## Crystals that contain tantalum: minimum direct gaps

Calculations with PBE in SIESTA gave the minimum direct gaps shown here for 20 crystals that contain tantalum. Lattice parameters and atomic positions come from an earlier relaxation with PBEsol. Mean atomic mass: obtained from the formula, not computed.

```json
[
  {"crystal": "Ta3NbSe16I2", "structure": "F222", "minimum direct gap (eV)": 0.236, "mean atomic mass (u)": 97.9},
  {"crystal": "TaPb2AsO6", "structure": "Amm2", "minimum direct gap (eV)": 1.471, "mean atomic mass (u)": 76.6},
  {"crystal": "Ba2TaBiO6", "structure": "Fm-3m", "minimum direct gap (eV)": 2.665, "mean atomic mass (u)": 76.1},
  {"crystal": "Ba2TaBiO6", "structure": "R-3", "minimum direct gap (eV)": 2.576, "mean atomic mass (u)": 76.1},
  {"crystal": "Ta2PbO6", "structure": "Pnma", "minimum direct gap (eV)": 2.560, "mean atomic mass (u)": 73.9},
  {"crystal": "LuTaO4", "structure": "P2/c", "minimum direct gap (eV)": 4.346, "mean atomic mass (u)": 70.0},
  {"crystal": "LaTaO4", "structure": "Cmc2_1", "minimum direct gap (eV)": 3.434, "mean atomic mass (u)": 64.0},
  {"crystal": "LaTaO4", "structure": "P-4m2", "minimum direct gap (eV)": 2.583, "mean atomic mass (u)": 64.0},
  {"crystal": "SrTaNO2", "structure": "Pmc2_1", "minimum direct gap (eV)": 1.163, "mean atomic mass (u)": 62.9},
  {"crystal": "NaLaTa2O7", "structure": "I-4m2", "minimum direct gap (eV)": 2.521, "mean atomic mass (u)": 57.8},
  {"crystal": "LiLa2TaO6", "structure": "P2_1/c", "minimum direct gap (eV)": 4.018, "mean atomic mass (u)": 56.2},
  {"crystal": "YTaO4", "structure": "P2/c", "minimum direct gap (eV)": 4.386, "mean atomic mass (u)": 55.6},
  {"crystal": "Mg4Ta2S9", "structure": "P-3c1", "minimum direct gap (eV)": 1.023, "mean atomic mass (u)": 49.8},
  {"crystal": "TaAlO4", "structure": "C2/m", "minimum direct gap (eV)": 4.400, "mean atomic mass (u)": 45.3},
  {"crystal": "TaAlO4", "structure": "Pnc2", "minimum direct gap (eV)": 3.847, "mean atomic mass (u)": 45.3},
  {"crystal": "TaAlGe2O6", "structure": "P4/mmm", "minimum direct gap (eV)": 1.267, "mean atomic mass (u)": 44.9},
  {"crystal": "K2TaNbO6", "structure": "Pm", "minimum direct gap (eV)": 2.130, "mean atomic mass (u)": 44.8},
  {"crystal": "LiTaGeO5", "structure": "C2/c", "minimum direct gap (eV)": 3.752, "mean atomic mass (u)": 42.6},
  {"crystal": "TaNb2VO10", "structure": "Pm", "minimum direct gap (eV)": 1.796, "mean atomic mass (u)": 41.3},
  {"crystal": "Li2TaNbO6", "structure": "C2", "minimum direct gap (eV)": 3.814, "mean atomic mass (u)": 38.4}
]
```

Of all entries, TaAlO4 (C2/m) has the largest minimum direct gap, 4.400 eV, and Ta3NbSe16I2 the smallest minimum direct gap, 0.236 eV. The data give no consistent trend of minimum direct gap with mean atomic mass.